## Outward shift of the neighbours, defect formation energy and maximum shift of a host atom of point defects in crystals that contain cadmium

We calculated the outward shift of the neighbours, defect formation energy and maximum shift of a host atom of 14 point defects in crystals that contain cadmium with SevenNet-0+D3(BJ) in SevenNet 0.13.0. The table gives the values.

```
crystal      crystal structure                                               defect  mean outward shift of neighbours (Å)  defect formation energy (eV)  max. shift of a host atom (Å)
CaCdSi2O6                 C2/c                  Cd-on-Ca antisite, cell of 40 atoms                                   0.0                          4.64                           0.11
KCdSb                   P4/nmm                          K vacancy, cell of 23 atoms                                   0.0                          1.59                           0.11
Zn4CdS5                    R3m           Zn vacancy (site 4 of 4), cell of 29 atoms                                  −0.1                          3.45                           0.14
CdF2                  fluorite                          F vacancy, cell of 23 atoms                                   0.1                         −0.08                           0.17
Zn3CdO4                   P3m1           Zn vacancy (site 1 of 3), cell of 31 atoms                                   0.2                          5.75                           0.22
CdO                zinc blende                          O vacancy, cell of 31 atoms                                  −0.2                          2.68                           0.23
Cd3Hg2Se2S3                R3m   Hg-on-Se antisite (next to 4 Hg), cell of 40 atoms                                   0.2                          1.01                           0.30
ZnCdO2                     R3m  O vacancy (next to 3 Cd and 1 Zn), cell of 27 atoms                                  −0.2                          2.51                           0.34
MgZn4CdO6                 P3m1           Zn vacancy (site 2 of 4), cell of 35 atoms                                   0.4                          5.30                           0.39
Zn3CdHg3Te7                R3m           Hg vacancy (site 3 of 3), cell of 41 atoms                                  −0.4                          0.65                           0.44
Cd4TeSe3                 P-43m                         Se vacancy, cell of 31 atoms                                   0.0                          2.51                           0.63
Al2CdSnO6                P-3m1           O vacancy (next to 1 Al), cell of 29 atoms                                   0.6                          2.47                           0.74
MgCd4Te2Se3                 Cm          Te vacancy (next to 4 Cd), cell of 29 atoms                                  −0.5                          2.21                           0.94
Cd3Hg3TeSe5               P3m1           Se vacancy (site 5 of 5), cell of 35 atoms                                  −0.2                          1.41                           1.82
```

In this table, the outward shift of the neighbours and the defect formation energy showed no clear relation. Of the crystals in the table, the O vacancy in Al2CdSnO6 had the largest outward shift of the neighbours, at 0.6 Å, and the Te vacancy in MgCd4Te2Se3 the smallest outward shift of the neighbours, at −0.5 Å. A mean outward shift of the neighbours of −0.3 Å was found for the 4 crystals that contain tellurium, and one of 0.1 Å for all others.

All defects were treated as neutral. Their energies were taken relative to the pure elements, with which the atoms were exchanged.